# Refractive index and band gap for a set of crystals of four elements

For this exercise we took 14 crystals of four elements and calculated their refractive index and band gap with PBEsol, using VASP. The results are in the table. It is common for PBEsol to give band gaps smaller than those found by measurement. Calculations like these did not tell us whether all of these crystals can actually be made. Some of them exist only on paper.

```
crystal	structure	long-wavelength refractive index	band gap (eV)
AlGa3AsP3	Amm2	3.3	1.173
CdPb2Te2Se	P3m1	3.0	0.772
ScCuSeS	Pmm2	3.0	1.110
AlInCdSe4	I-4	2.7	1.397
TiSnPb2O6	Amm2	2.6	2.203
HfZnGa2N4	I-42m	2.5	2.186
LiNb2HO6	R3	2.5	2.978
LaAlPbO4	I4mm	2.4	2.329
Mg2Zn2Se3S	P3m1	2.4	1.779
Zr2HfTiO8	I-4	2.4	3.366
Zr2SiGeO8	Cmm2	2.2	2.519
Mg2HfTiO6	R3	2.1	3.800
CaAlNO	Pmc2_1	2.1	1.824
MgAlGaO4	R3m	1.9	2.928
```

Of all the crystals, AlGa3AsP3 had the highest refractive index (3.3), while MgAlGaO4 had the lowest (1.9). As a rule, a higher refractive index went along with a smaller band gap in this table. The rule was a tendency, and it had exceptions. The trend breaks for LiNb2HO6 and CaAlNO. Although the refractive index of LiNb2HO6 is higher (2.5, compared with 2.1 for CaAlNO), the band gap of LiNb2HO6 is larger (2.978 eV, compared with 1.824 eV).